The table lists the mean nearest-neighbour distance and Young's modulus of 14 crystals that contain arsenic, calculated with SevenNet-0 in SevenNet.

| crystal | structure | mean nearest-neighbour distance (Å) | Young's modulus (GPa) |
|---|---|---|---|
| GaIn4Sb3As2 | I-4m2 | 2.734 | 36.98 |
| CaMgAsCl | Pmm2 | 2.631 | 40.72 |
| La2GaPt2As | Imm2 | 2.739 | 46.17 |
| GaIn3As4 | Pmm2 | 2.591 | 50.77 |
| Ga2In4As5P | C2 | 2.557 | 53.81 |
| CuAsTe2 | R-3m | 2.823 | 59.38 |
| Ga3InAs2P2 | Fmm2 | 2.439 | 72.96 |
| Al5InAs6 | Pmm2 | 2.492 | 76.28 |
| Al6AsP5 | P3m1 | 2.387 | 86.95 |
| Al12SbAs2P9 | Cm | 2.389 | 88.20 |
| Al4AsP3 | P-43m | 2.396 | 89.65 |
| LaGdAs2O8 | I-4m2 | 1.840 | 105.60 |
| Ta2AsP | Imm2 | 2.556 | 160.52 |
| NiAs2O6 | P-31m | 1.892 | 169.14 |

Of all crystals in the table, CuAsTe2 has the largest mean nearest-neighbour distance, at 2.823 Å. LaGdAs2O8 has the smallest, at 1.840 Å. There is a tendency for the Young's modulus to be lower in crystals whose mean nearest-neighbour distance is larger. This does not hold for Ta2AsP and Al6AsP5: Ta2AsP has the larger mean nearest-neighbour distance of the two, 2.556 Å compared with 2.387 Å, while its Young's modulus of 160.52 GPa is higher than the 86.95 GPa of Al6AsP5. CuAsTe2 and CaMgAsCl form another exception. Although CuAsTe2 has a larger mean nearest-neighbour distance than CaMgAsCl (2.823 Å and 2.631 Å), the Young's modulus of CuAsTe2 (59.38 GPa) is higher than that of CaMgAsCl (40.72 GPa). Ga2In4As5P and Ta2AsP have nearly the same mean nearest-neighbour distance (2.557 Å and 2.556 Å) but clearly different Young's moduli (53.81 GPa and 160.52 GPa).